Density, effective electron mass, mean nearest-neighbour distance and band gap of crystals of space group Cm

Calculations with PBE in VASP gave the density, effective electron mass, mean nearest-neighbour distance and band gap of the 7 crystals of space group Cm listed here. Measured band gaps are usually larger than those obtained with PBE, and the values recorded here were read with this in mind. Calculations with PBE usually give slightly larger volumes than measured, and hence slightly lower densities.

```
crystal        density (g/cm³)  electron mass (mₑ)  mean nearest-neighbour distance (Å)  band gap (eV)
Mg2Hg2TeSe3                5.6               0.072                               2.6566          0.299
Cd3SeS2                    4.9               0.097                               2.5890          0.818
Zn3TeSeS                   5.0               0.104                               2.4378          0.972
Al3B3Bi2SbAs3              5.5               0.062                               2.2624          0.431
Sc4AlInN6                  5.0               0.394                               2.2044          0.787
HfGePb2N4                  8.9               0.545                               2.0264          1.849
Zn2Ga2CdGeO8               5.9               0.164                               1.9698          0.638
```

The band gap ranged from 0.299 eV for Mg2Hg2TeSe3 to 1.849 eV for HfGePb2N4. Crystals with a larger band gap tended to have a larger effective electron mass as well. The tendency did not hold for Cd3SeS2 and Zn2Ga2CdGeO8. With a larger band gap (0.818 eV against 0.638 eV), Cd3SeS2 nevertheless had the smaller effective electron mass of the two (0.097 mₑ against 0.164 mₑ).